**Calculated distance to the site's neighbours and density of states near the Fermi level of point defects in crystals that contain iridium**

The table lists the distance to the site's neighbours and density of states near the Fermi level of 9 point defects in crystals that contain iridium, calculated with PBEsol in the unnamed plane-wave code.

| crystal | crystal structure | defect | mean distance to neighbours (Å) | DOS within 0.4 eV of the Fermi level (states/eV per atom) |
|---|---|---|---|---|
| Pt7Ir | Cmmm | In-doped, cell of 32 atoms | 2.791 | 1.363 |
| Ir4SiGe3 | R3 | Ni-doped, cell of 32 atoms | 2.788 | 0.418 |
| Al3Ir | P6_3/mmc | 1.85% Ga | 2.754 | 0.230 |
| BaIn9Ir2 | P6/mmm | Fe-doped, cell of 24 atoms | 2.716 | 0.279 |
| LaIrGe | I4_1md | Pb-doped, cell of 30 atoms | 2.678 | 0.704 |
| HfTiIr2Si4 | Pm | 6.25% Zn, +2% biaxial strain in the (001) plane | 2.638 | 0.521 |
| Mn3AlIr4 | Im-3m | Ge-doped, cell of 32 atoms | 2.585 | 0.570 |
| Ir3S8 | R-3 | P-doped, cell of 33 atoms | 2.298 | 0.122 |
| IrO2 | Pa-3 | 12.5% Al | 1.943 | 0.557 |

Here the density of states near the Fermi level does not follow the distance to the site's neighbours in any clear pattern. Of these, In-doped Pt7Ir has the largest distance to the site's neighbours (2.791 Å) and IrO2 with 12.5% Al the smallest distance to the site's neighbours (1.943 Å). A near-equal distance to the site's neighbours (2.791 Å against 2.788 Å) does not give In-doped Pt7Ir and Ni-doped Ir4SiGe3 a similar density of states near the Fermi level. It is 1.363 states/eV per atom for In-doped Pt7Ir and 0.418 states/eV per atom for Ni-doped Ir4SiGe3.